**Crystals of three elements: formation energy, mean nearest-neighbour distance and density of states near the Fermi level**

For 6 crystals of three elements, the table gives the formation energy, mean nearest-neighbour distance and density of states near the Fermi level as obtained from PBEsol calculations carried out with VASP 6.6.1.

```
crystal            formation energy (eV/atom)  mean nearest-neighbour distance (Å)  DOS within 0.2 eV of the Fermi level (states/eV per atom)
HfWS4 (Cmmm)                          -0.8824                               2.4003                                                       0.66
SiGe6Sn3 (R3m)                         0.0631                               2.5150                                                       0.05
Al3NiCu2 (P4/mmm)                     -0.3649                               2.5165                                                       0.22
FePd6Pt (P4/mmm)                      -0.0588                               2.6916                                                       1.15
ZnSnTe2 (I4/mcm)                       0.0756                               3.0406                                                       0.45
Na3SbTe4 (Cmmm)                       -0.4572                               3.0735                                                       0.30
```

No clear trend links the formation energy to the density of states near the Fermi level among the entries listed. The density of states near the Fermi level ranges from 0.05 states/eV per atom for SiGe6Sn3 to 1.15 states/eV per atom for FePd6Pt.